### Calculated Young's modulus and transverse speed of sound for crystals of space group Pmm2

Below are the Young's modulus and transverse speed of sound of 8 crystals of space group Pmm2, all calculated with MACE-MPA-0 using MACE 0.3.16.

```
crystal     Young's modulus (GPa)  transverse speed of sound (km/s)
MnCoNi5Pd                  234.40                               3.2
CoNi6Pt                    225.94                               2.8
NbCrW2C4                   388.74                               3.6
NbCrSiC                    174.06                               3.2
AlGe2Sn                     54.58                               1.9
BaSrZr2O6                  188.58                               3.7
NiCu4PdSn2                 106.66                               2.0
Nb7MoN8                    373.50                               4.2
```

The Young's modulus and the transverse speed of sound tend to move together in this set: crystals with a higher Young's modulus usually have a higher transverse speed of sound. The tendency does not hold for MnCoNi5Pd and BaSrZr2O6. With 234.40 GPa against 188.58 GPa, MnCoNi5Pd has the higher Young's modulus, but its transverse speed of sound, 3.2 km/s, is lower than that of BaSrZr2O6, 3.7 km/s. For the crystals that contain niobium, 3 in all, the mean transverse speed of sound comes to 3.7 km/s, against 2.7 km/s for the remaining ones. At the top of the transverse speed of sound range is Nb7MoN8 with 4.2 km/s, and at the bottom is AlGe2Sn with 1.9 km/s.